A worked example: change in volume per atom and maximum gap near the Fermi level in silver-doped crystals that contain nitrogen

We calculated the change in volume per atom and maximum gap near the Fermi level of 6 silver-doped crystals that contain nitrogen with PBEsol, running the calculations in the unnamed plane-wave code. The table gathers the results.

<table>
<tr><th>crystal</th><th>crystal structure</th><th>defect</th><th>change in volume (%)</th><th>max. gap near the Fermi level (eV)</th></tr>
<tr><td>Mg2InSbN4</td><td>Pmn2_1</td><td>Ag-doped, cell of 64 atoms</td><td>0.63</td><td>0.392</td></tr>
<tr><td>GaN</td><td>zinc blende</td><td>Ag-doped, cell of 32 atoms</td><td>1.78</td><td>0.992</td></tr>
<tr><td>ZnGeN2</td><td>Pna2_1</td><td>Ag-doped, cell of 32 atoms</td><td>1.62</td><td>1.286</td></tr>
<tr><td>MgCN2</td><td>R-3m</td><td>Ag-doped, cell of 64 atoms</td><td>0.95</td><td>3.077</td></tr>
<tr><td>CuBC4N4</td><td>P-43m</td><td>Ag-doped, cell of 40 atoms</td><td>4.17</td><td>3.289</td></tr>
<tr><td>Si3N4</td><td>P6_3/m</td><td>Ag-doped, cell of 42 atoms</td><td>2.73</td><td>3.455</td></tr>
</table>

Scanning the change in volume per atom column, you will find the largest value for Ag-doped CuBC4N4, at 4.17 %, and the smallest for Ag-doped Mg2InSbN4, at 0.63 %. As a rough rule, crystals with a larger maximum gap near the Fermi level also tend to have a larger change in volume per atom. The trend breaks for Ag-doped MgCN2 and Ag-doped GaN: Ag-doped MgCN2 has a larger maximum gap near the Fermi level (3.077 eV, against 0.992 eV for Ag-doped GaN), but the change in volume per atom of Ag-doped MgCN2 is smaller, at 0.95 % against 1.78 %.